## Crystals of space group I4/mmm, with computed maximum zone-centre phonon frequency without LO shift, formation energy and density

Calculations with PBEsol in GPAW 26.7.0 were carried out for 8 crystals of space group I4/mmm, and the resulting maximum zone-centre phonon frequency without LO shift, formation energy and density are tabulated below. The mean atomic mass is included for reference. It is fixed by the formula and does not come from the calculations.

| crystal | max. phonon at Γ, no LO shift (cm⁻¹) | formation energy (eV/atom) | density (g/cm³) | mean atomic mass (u) |
|---|---|---|---|---|
| NiCuSn | 238 | -0.152 | 9.251 | 80.32 |
| TaRe2 | 200 | -0.075 | 19.702 | 184.46 |
| ScGa4Mo2 | 303 | -0.376 | 7.665 | 73.68 |
| Hf2Au | 168 | -0.463 | 15.400 | 184.65 |
| Ge3SeS2 | 197 | -0.273 | 5.042 | 60.16 |
| Al3Mo | 378 | -0.251 | 4.929 | 44.22 |
| NbAl3 | 360 | -0.427 | 4.602 | 43.46 |
| Sn3TeSe2 | 108 | -0.366 | 6.393 | 106.95 |

The highest maximum zone-centre phonon frequency without LO shift in the table is found for Al3Mo, at 378 cm⁻¹, and the lowest maximum zone-centre phonon frequency without LO shift for Sn3TeSe2, at 108 cm⁻¹. If the crystals are compared pairwise, the one with the higher mean atomic mass mostly has the lower maximum zone-centre phonon frequency without LO shift. The trend does not hold for NiCuSn and Ge3SeS2: although NiCuSn has the higher mean atomic mass of the two (80.32 u against 60.16 u), its maximum zone-centre phonon frequency without LO shift of 238 cm⁻¹ is higher than the 197 cm⁻¹ of Ge3SeS2.